## Table of Fermi velocity and density of states near the Fermi level for crystals of space group R3m

For 17 crystals of space group R3m, I calculated the Fermi velocity and density of states near the Fermi level with PBE+D3(BJ) in Quantum ESPRESSO, and the results are in the table below. As for the mean atomic mass, that is taken from the formula rather than calculated.

| crystal | mean Fermi velocity (×10⁵ m/s) | mean atomic mass (u) | DOS within 0.2 eV of the Fermi level (states/eV per atom) |
|---|---|---|---|
| Zn2BiBr | 3.98 | 104.9 | 0.16 |
| Hg2BiBr | 3.56 | 172.5 | 0.18 |
| Cd2BiCl | 3.78 | 117.3 | 0.20 |
| InAuSe2 | 3.48 | 117.4 | 0.22 |
| ZnSiCS | 3.38 | 34.4 | 0.22 |
| AlCuSeO | 4.82 | 46.4 | 0.24 |
| HgSiSb2 | 9.36 | 118.0 | 0.25 |
| AlAuSeO | 8.61 | 79.7 | 0.28 |
| AlAgSeO | 8.03 | 57.5 | 0.30 |
| SiPbSb2 | 5.37 | 119.7 | 0.31 |
| InBBiAs | 9.28 | 102.4 | 0.36 |
| InBSbAs | 8.76 | 80.6 | 0.37 |
| AlCuBrN | 3.15 | 46.1 | 0.39 |
| GaSbAsN | 5.82 | 70.1 | 0.42 |
| GaAgTeSe | 4.65 | 96.0 | 0.68 |
| GaAuTeSe | 4.21 | 118.3 | 0.69 |
| NaGaTeSe | 3.60 | 74.8 | 0.84 |

Between the density of states near the Fermi level and the Fermi velocity there is no clear connection in these results. HgSiSb2 has the highest Fermi velocity in the table, at 9.36 ×10⁵ m/s, and AlCuBrN the lowest, at 3.15 ×10⁵ m/s.